## Results for mean nearest-neighbour distance and Poisson's ratio of crystals that contain tantalum

This table contains 9 crystals that contain tantalum. Their mean nearest-neighbour distance and Poisson's ratio were computed in UPET 0.3.1 with PET-OMAD-S.

| crystal | structure | mean nearest-neighbour distance (Å) | Poisson's ratio |
|---|---|---|---|
| TaNbIr6 | Fm-3m | 2.75 | 0.24 |
| HfTa2V2C5 | Immm | 2.13 | 0.25 |
| Ta3NbC4 | I4/mmm | 2.22 | 0.29 |
| TaNbN2 | P4/mmm | 2.19 | 0.31 |
| Ta6SnSb | Pm-3 | 2.70 | 0.31 |
| TaVAl2O8 | P2 | 1.84 | 0.33 |
| TaNb3Ru4Sb4 | P-43m | 2.65 | 0.34 |
| TaP | rock salt | 2.51 | 0.35 |
| TaGeSnC | P3m1 | 2.22 | 0.39 |

No clear relation between the mean nearest-neighbour distance and the Poisson's ratio is seen in this table.